### Crystals that contain lanthanum and their calculated degree of spin polarisation near the Fermi level and formation energy

The degree of spin polarisation near the Fermi level and formation energy given here for 17 crystals that contain lanthanum were obtained by calculation, with PBEsol as the method and VASP as the code.

| crystal | structure | degree of spin polarisation (%) | formation energy (eV/atom) |
|---|---|---|---|
| LaSc2TiO6 | R3 | 98.5 | −3.368 |
| LaSc2TiO6 | P-3m1 | 90.4 | −3.234 |
| CaLa2CrO6 | R-3 | 100.0 | −2.991 |
| La2TiCuO6 | Fm-3m | 95.1 | −2.806 |
| La2GaFeO6 | P4/mmm | 65.5 | −2.614 |
| La2MnCoO6 | R-3 | 79.5 | −2.580 |
| La2CoGeO6 | P4/mmm | 69.2 | −2.479 |
| LaV2BiO6 | R32 | 91.6 | −2.416 |
| LaYCo2O6 | P-3m1 | 82.8 | −2.163 |
| La2VCoS6 | P4/mmm | 78.2 | −1.268 |
| LaMnCoSi2 | I-4m2 | 24.1 | −0.671 |
| LaCoCuSi2 | I-4m2 | 22.5 | −0.639 |
| LaCoP3 | C2/m | 0.3 | −0.527 |
| LaSmCu2Rh2 | Imm2 | 72.7 | −0.450 |
| LaFeGe | P-62m | 28.0 | −0.326 |
| LaTiPb4 | P6/mmm | 15.0 | −0.017 |
| LaSm | P4/mmm | 71.2 | 0.030 |

Of the crystals in the table, CaLa2CrO6 has the highest degree of spin polarisation near the Fermi level, at 100.0 %, and LaCoP3 the lowest degree of spin polarisation near the Fermi level, at 0.3 %. In general, a higher formation energy goes along with a lower degree of spin polarisation near the Fermi level in these crystals, with some exceptions. The tendency does not hold for LaSm and LaCoCuSi2. Here the crystal with the higher formation energy is LaSm (0.030 eV/atom against −0.639 eV/atom), but the degree of spin polarisation near the Fermi level of LaSm (71.2 %) is higher than that of LaCoCuSi2 (22.5 %). Another case that does not follow the tendency involves LaYCo2O6 and La2GaFeO6. The formation energy of LaYCo2O6 is higher (−2.163 eV/atom against −2.614 eV/atom), but its degree of spin polarisation near the Fermi level of 82.8 % is higher than that of La2GaFeO6, which is 65.5 %.